## Work function and density of states near the Fermi level of films with (10-11) faces

The following data cover 16 films with (10-11) faces. For each crystal they give the work function and density of states near the Fermi level, calculated with r2SCAN in VASP.

| crystal | crystal structure | film | work function (eV) | DOS within 0.2 eV of the Fermi level (states/eV per atom) |
|---|---|---|---|---|
| Ba2N(10-11) | R-3m | 6.7 Å | 2.14 | 0.48 |
| Ca2N(10-11) | R-3m | 9.1 Å | 2.39 | 0.35 |
| ThCu2(10-11) | P6/mmm | 10.1 Å | 3.14 | 0.79 |
| ZrO(10-11) | P-62m | 10.4 Å | 3.14 | 0.20 |
| Ti6NO(10-11) | P-31c | 8.0 Å | 3.23 | 0.90 |
| Ti3Sn(10-11) | P6_3/mmc | 10.3 Å | 3.49 | 1.19 |
| ThCd2(10-11) | P6/mmm | 8.0 Å | 3.57 | 0.81 |
| Ta2N(10-11) | P-31m | 13.4 Å | 3.63 | 0.48 |
| Ti(10-11) | hcp | 6.6 Å | 3.87 | 1.99 |
| HfB2(10-11) | P6/mmm | 6.4 Å | 4.13 | 0.26 |
| TiVB4(10-11) | – | 8 Å, Ti at the surface | 4.36 | 0.27 |
| TiB2(10-11) | P6/mmm | 10.1 Å | 4.54 | 0.29 |
| Ag3Au2(10-11) | R-3m | 9.9 Å | 4.55 | 0.29 |
| NbB2(10-11) | P6/mmm | 4.2 Å | 4.56 | 0.26 |
| MoB2(10-11) | P6/mmm | 8.2 Å | 4.92 | 0.45 |
| Ru(10-11) | hcp | 8.2 Å | 4.95 | 1.09 |

The density of states near the Fermi level varies without a clear dependence on the work function. At 1.99 states/eV per atom, the density of states near the Fermi level of Ti(10-11) is the highest in the set. At 0.20 states/eV per atom, that of ZrO(10-11) is the lowest. The mean density of states near the Fermi level is 0.31 states/eV per atom over the 5 crystals that contain boron. Over all other crystals it is 0.78 states/eV per atom.